Here we look at 13 crystals of space group C2/c. Their formation energy and band gap on the k-point mesh were calculated in VASP with PBE+U, and the table below shows the results. Gaps under 0.1 eV are given as zero. Keep in mind that the mean atomic mass needs no calculation at all: the formula alone determines it.

\begin{tabular}{lrrr}
\hline
crystal & mean atomic mass (u) & formation energy (eV/atom) & gap on the k-point mesh (eV) \\
\hline
NiBiO2F2 & 56.3 & -1.78 & 0.2 \\
CaCrSnO5 & 36.3 & -2.31 & 0.6 \\
MnSbO2F2 & 41.1 & -2.31 & 0.6 \\
CaNbCoO5 & 34.0 & -2.62 & 1.3 \\
VFeBi2O6 & 62.1 & -1.87 & 1.3 \\
LiCoMo2O8 & 32.1 & -1.92 & 1.4 \\
Cs2Zn2CoO4 & 57.7 & -1.53 & 1.8 \\
CoNiF5 & 30.4 & -2.21 & 1.8 \\
Ba3VAlO6 & 53.3 & -2.99 & 1.8 \\
TiCoBi2O6 & 62.1 & -2.11 & 2.3 \\
Rb2V2O5F2 & 35.5 & -2.60 & 3.2 \\
TlNiAsO4 & 57.4 & -1.47 & 3.3 \\
BaScNiF7 & 37.4 & -3.64 & 4.3 \\
\hline
\end{tabular}

The band gap on the k-point mesh ranges from 0.2 eV for NiBiO2F2 up to 4.3 eV for BaScNiF7. Knowing the band gap on the k-point mesh of a crystal here tells you little about its formation energy, since the two show no clear connection.